# Computed mean nearest-neighbour distance and Fermi velocity across crystals of space group P4/nmm

For 9 crystals of space group P4/nmm, mean nearest-neighbour distance and Fermi velocity were calculated with Quantum ESPRESSO 7.5 at the LDA level, and the results are collected below. The mean atomic mass is not a calculated result but follows from the formula.

```
crystal	mean nearest-neighbour distance (Å)	mean Fermi velocity (×10⁵ m/s)	mean atomic mass (u)
FeS	2.125	3.2	43.95
IrW	2.679	5.3	188.03
TaPt	2.668	5.1	188.01
TaRh	2.593	3.6	141.93
CoSe	2.267	2.5	68.95
TaPd	2.665	4.5	143.69
PtW	2.696	5.9	189.46
NiS	2.170	3.5	45.38
TaNi	2.540	4.4	119.82
```

At 2.696 Å, the mean nearest-neighbour distance of PtW is the largest in the set, while FeS comes lowest with 2.125 Å. Ranking the crystals by mean atomic mass gives the same sequence as ranking them by mean nearest-neighbour distance. Along TaNi 2.540 Å, TaPd 2.665 Å, TaPt 2.668 Å, one element is replaced by the next one down its group, and the mean nearest-neighbour distance goes up at each step.